Crystals of space group Pa-3: formation energy, density and lattice parameter a

Using LDA in SIESTA, we calculated the formation energy, density and lattice parameter a of 8 crystals of space group Pa-3, and the results are listed below.

```json
[
  {"crystal": "IrSe2", "formation energy (eV/atom)": -0.20, "density (g/cm³)": 10.614, "a (Å)": 6.0288},
  {"crystal": "PbO2", "formation energy (eV/atom)": -1.06, "density (g/cm³)": 10.182, "a (Å)": 5.3837},
  {"crystal": "PdTe2", "formation energy (eV/atom)": -0.32, "density (g/cm³)": 8.436, "a (Å)": 6.5787},
  {"crystal": "RuSe2", "formation energy (eV/atom)": -0.47, "density (g/cm³)": 8.227, "a (Å)": 5.9356},
  {"crystal": "TaS2", "formation energy (eV/atom)": -0.88, "density (g/cm³)": 7.664, "a (Å)": 5.9664},
  {"crystal": "GaSb", "formation energy (eV/atom)": -0.04, "density (g/cm³)": 6.182, "a (Å)": 7.4378},
  {"crystal": "AlSb", "formation energy (eV/atom)": -0.07, "density (g/cm³)": 4.715, "a (Å)": 7.4831},
  {"crystal": "TiS2", "formation energy (eV/atom)": -1.30, "density (g/cm³)": 3.635, "a (Å)": 5.8930}
]
```

On the whole, formation energy and lattice parameter a go together here: where the formation energy is higher, the lattice parameter a is usually larger too. Counterexample: IrSe2, formation energy −0.20 eV/atom, lattice parameter a 6.0288 Å, against PdTe2, formation energy −0.32 eV/atom, lattice parameter a 6.5787 Å. The formation energy is higher for IrSe2, the lattice parameter a smaller. Of all entries, GaSb has the highest formation energy at −0.04 eV/atom, and TiS2 has the lowest formation energy at −1.30 eV/atom.

Volumes from LDA tend to be a little smaller than measured ones, which makes the densities slightly high.